### Data for crystals of space group Fm-3m: calculated band gaps

This table collects calculated band gaps for 7 crystals of space group Fm-3m. The method throughout is HSE06, and the program is VASP 6.6.1. The crystal structures were relaxed beforehand with PBEsol, a different method from the one used for the values here. Unlike the other columns, the mean atomic mass was not calculated but simply taken from the formula.

| crystal | band gap (eV) | mean atomic mass (u) |
|---|---|---|
| Cs2TiCl6 | 3.58 | 58 |
| Ba2ZrTiO6 | 3.85 | 51 |
| SrTi2PbO6 | 3.35 | 49 |
| Rb2TiCl6 | 3.53 | 48 |
| K2TiCl6 | 3.44 | 38 |
| KLaTi2O6 | 3.24 | 37 |
| Rb2NaAlF6 | 9.34 | 33 |

In this table the mean atomic mass and the band gap show no clear relation to each other. Of the crystals listed, Rb2NaAlF6 has the largest band gap, at 9.34 eV, and KLaTi2O6 has the smallest band gap, at 3.24 eV. The values K2TiCl6 3.44 eV, Rb2TiCl6 3.53 eV, Cs2TiCl6 3.58 eV show the band gap increasing steadily as one element is replaced by the next heavier member of its group.

Calculations of this kind do not show whether all of these crystals can be made. Some of them exist only on paper.